Volume per atom and density of crystals of space group P6_3/mmc that contain silicon

PBE calculations with the unnamed code were performed for 14 crystals of space group P6_3/mmc that contain silicon, and the resulting volume per atom and density are given in the table. The mean atomic mass column is determined by the formula of each crystal, not by the calculations.

| crystal | volume per atom (Å³) | density (g/cm³) | mean atomic mass (u) |
|---|---|---|---|
| Si3C2 | 10.5 | 3.438 | 21.7 |
| Co2Si | 10.7 | 7.564 | 48.7 |
| Si2C | 10.9 | 3.462 | 22.7 |
| Si4C | 12.7 | 3.264 | 24.9 |
| FeSi3 | 12.9 | 4.505 | 35.0 |
| RuSi3 | 13.7 | 5.609 | 46.3 |
| SiF | 14.1 | 2.771 | 23.5 |
| Nb2SiO2 | 15.1 | 5.392 | 49.2 |
| Si4Ge | 15.6 | 3.943 | 37.0 |
| GaSi3 | 15.7 | 4.075 | 38.5 |
| Si2Ge3 | 19.3 | 4.726 | 54.8 |
| TaSi | 20.9 | 8.287 | 104.5 |
| NbSi | 21.0 | 4.778 | 60.5 |
| Si2Sn3 | 24.5 | 5.589 | 82.5 |

The upper end of the volume per atom range is occupied by Si2Sn3 (24.5 Å³) and the lower end by Si3C2 (10.5 Å³). A broad positive correlation between mean atomic mass and volume per atom is observed, with a higher mean atomic mass mostly going together with a larger volume per atom. One counterexample is found in Co2Si, whose mean atomic mass is higher than that of SiF (48.7 u against 23.5 u) while its volume per atom is smaller (10.7 Å³ against 14.1 Å³). A mean volume per atom of 11.4 Å³ is found for the 3 crystals that contain carbon, and of 16.7 Å³ for the others.